### Table of volume per atom, lattice parameter c and formation energy for crystals of space group Ama2

For 6 crystals of space group Ama2, the table gives the volume per atom, lattice parameter c and formation energy as calculated with PBE. The calculations were run in SIESTA.

| crystal | volume per atom (Å³) | c (Å) | formation energy (eV/atom) |
|---|---|---|---|
| Ni2CuSn | 13.6 | 5.365 | −0.069 |
| AuPd2Sn | 17.5 | 5.747 | −0.304 |
| WMo | 16.3 | 7.160 | 0.105 |
| TaW2Mo | 16.9 | 7.252 | 0.105 |
| TaW | 17.5 | 7.362 | 0.083 |
| Nb2VSn | 17.9 | 7.428 | −0.088 |

As a general tendency, the lattice parameter c and the volume per atom rise together: crystals whose lattice parameter c is larger usually have a larger volume per atom. AuPd2Sn and TaW2Mo are one counterexample. The lattice parameter c of TaW2Mo (7.252 Å) is larger than that of AuPd2Sn (5.747 Å), but the volume per atom of TaW2Mo (16.9 Å³) is smaller than that of AuPd2Sn (17.5 Å³). The 3 crystals that contain tin have a mean lattice parameter c of 6.180 Å, against 7.258 Å for the rest. The largest lattice parameter c in the table belongs to Nb2VSn (7.428 Å), and the smallest to Ni2CuSn (5.365 Å).